# Computed density of states near the Fermi level, formation energy, density and volume per atom, crystals of three elements

Calculations with PBE+D3(BJ) in GPAW 26.7.0 gave the density of states near the Fermi level, formation energy, density and volume per atom shown below for 16 crystals of three elements.

| crystal | DOS within 0.2 eV of the Fermi level (states/eV per atom) | formation energy (eV/atom) | density (g/cm³) | volume per atom (Å³) |
|---|---|---|---|---|
| CoSnH3 (Cmcm) | 0.397 | 0.167 | 6.00 | 10.0 |
| LiZnGe (P6_3mc) | 0.298 | -0.220 | 5.12 | 15.7 |
| VCrS4 (P-6m2) | 0.359 | -0.898 | 4.01 | 15.9 |
| TiVS4 (P2/m) | 0.568 | -1.185 | 3.72 | 16.9 |
| TaFeS4 (P-6m2) | 0.630 | -0.780 | 5.83 | 17.3 |
| VPBr (P3m1) | 0.709 | -0.419 | 4.76 | 18.8 |
| NbSbCl (P3m1) | 0.531 | -0.562 | 6.45 | 21.5 |
| TaAsBr (R3m) | 0.961 | -0.401 | 8.61 | 21.6 |
| InAuSn (I4mm) | 0.481 | -0.092 | 10.62 | 22.4 |
| NbTeSe (P-6m2) | 1.067 | -0.634 | 7.19 | 23.1 |
| TiSn2Se6 (R-3) | 0.426 | -0.549 | 5.86 | 23.9 |
| TaSbSe4 (Cm) | 0.338 | -0.385 | 7.11 | 24.1 |
| ZrSnSe4 (C2/m) | 0.245 | -0.801 | 5.80 | 25.1 |
| PtSn2Te6 (P-3m1) | 0.498 | -0.229 | 7.93 | 27.9 |
| TaBiTe4 (P-6m2) | 0.855 | -0.098 | 8.85 | 28.1 |
| Hg2AsI (R3m) | 0.082 | -0.142 | 7.36 | 34.0 |

The extremes of density are 10.62 g/cm³ for InAuSn and 3.72 g/cm³ for TiVS4. As a rule, the formation energy is higher for the crystals whose density is higher. NbTeSe departs from the tendency relative to LiZnGe: a higher density (7.19 g/cm³ against 5.12 g/cm³) with a lower formation energy (-0.634 eV/atom against -0.220 eV/atom).